## Effective hole mass, minimum optical phonon frequency, effective electron mass and formation energy for crystals that contain oxygen

Below are effective hole mass, minimum optical phonon frequency, effective electron mass and formation energy of 6 crystals that contain oxygen, all computed with r2SCAN+D4 in the unnamed code.

```
crystal,hole mass (mₑ),min. optical phonon at Γ (cm⁻¹),electron mass (mₑ),formation energy (eV/atom)
SrZn2O3 (Immm),1.04,96,0.303,-2.10
Na2TlAgO2 (I4mm),0.49,44,0.718,-0.93
BaSrO4 (Cmmm),2.63,-82,0.586,-2.10
Bi2SCl2O (P-4m2),0.75,-95,0.289,-0.93
SrCd2O3 (Immm),1.09,-127,0.237,-1.79
CsS2O6 (R-3m),0.82,-514,0.275,-0.76
```

The minimum optical phonon frequency is mostly higher where the effective electron mass is larger. Against this tendency, the effective electron mass of Na2TlAgO2 exceeds that of SrZn2O3 (0.718 mₑ against 0.303 mₑ), while its minimum optical phonon frequency is lower: 44 cm⁻¹ against 96 cm⁻¹. The highest minimum optical phonon frequency belongs to SrZn2O3 (96 cm⁻¹), the lowest to CsS2O6 (-514 cm⁻¹).

Any negative value in the table is an imaginary frequency, which shows that the structure is not stable in this form.